For 10 crystals of space group C2 that contain copper we calculated the mean nearest-neighbour distance, formation energy and density with PET-OMat-S, using UPET, and the results are collected in the following table. Unlike the other columns, the mean atomic mass is not calculated here but taken from the formula. These calculations say nothing about whether every crystal here can be synthesised. Some of them are known only from calculations.

| crystal | mean nearest-neighbour distance (Å) | mean atomic mass (u) | formation energy (eV/atom) | density (g/cm³) |
|---|---|---|---|---|
| CoCu2SnS4 | 2.302 | 54 | -0.33 | 4.55 |
| Ga2Cu2SeS3 | 2.325 | 55 | -0.55 | 4.60 |
| CoCu2SnSe4 | 2.430 | 78 | -0.24 | 5.55 |
| BeCu2GeTe2Se2 | 2.388 | 78 | -0.25 | 5.51 |
| In3Cu7 | 2.645 | 79 | 0.06 | 8.77 |
| Cu3Pd7 | 2.673 | 94 | -0.05 | 10.77 |
| In2Cu2Te3S | 2.488 | 96 | -0.32 | 5.61 |
| CoCu2SnTe4 | 2.587 | 102 | -0.08 | 6.00 |
| Al3InCu2Au2Te8 | 2.653 | 109 | -0.30 | 5.97 |
| CuPt | 2.671 | 129 | -0.11 | 15.43 |

Of the crystals in the table, Cu3Pd7 has the largest mean nearest-neighbour distance, at 2.673 Å, and CoCu2SnS4 has the smallest mean nearest-neighbour distance, at 2.302 Å. The density and the mean nearest-neighbour distance mostly rise together here. The tendency does not hold everywhere. Compare In3Cu7 and Al3InCu2Au2Te8: the density is 8.77 g/cm³ for In3Cu7 and 5.97 g/cm³ for Al3InCu2Au2Te8, while the mean nearest-neighbour distance is 2.645 Å for In3Cu7 and 2.653 Å for Al3InCu2Au2Te8, so the mean nearest-neighbour distance of In3Cu7 is smaller. The series CoCu2SnS4 2.302 Å, CoCu2SnSe4 2.430 Å, CoCu2SnTe4 2.587 Å swaps one element for the next one down its group, and each step raises the mean nearest-neighbour distance.